I ran PET-OMat-S calculations in UPET for 6 films that contain germanium, and the table gives the resulting surface energy and mean nearest-neighbour distance.

| crystal | crystal structure | film | surface energy (J/m²) | mean nearest-neighbour distance (Å) |
|---|---|---|---|---|
| CoNiSi2Ge2(11-20) | R3m | 5.8 Å | 1.178 | 2.360 |
| SrGe2(11-20) | CdI2 type | 6.3 Å | 0.597 | 2.836 |
| CoGe(110) | CsCl type | 8.3 Å | 0.544 | 2.444 |
| CoPtSiGe(110) | P4mm | 4.6 Å | 0.700 | 2.344 |
| TiNiGe(100) | Pnma | 12.4 Å | 1.965 | 2.396 |
| FeGe(10-10) | P6/mmm | 15.8 Å | 1.247 | 2.446 |

The largest mean nearest-neighbour distance in the table belongs to SrGe2(11-20) (2.836 Å), and the smallest to CoPtSiGe(110) (2.344 Å). Within this table, knowing the mean nearest-neighbour distance of a crystal tells one little about its surface energy. For CoGe(110) the mean nearest-neighbour distance is 2.444 Å, and for FeGe(10-10) it is 2.446 Å, so the two are close. Their surface energies, however, are 0.544 J/m² and 1.247 J/m².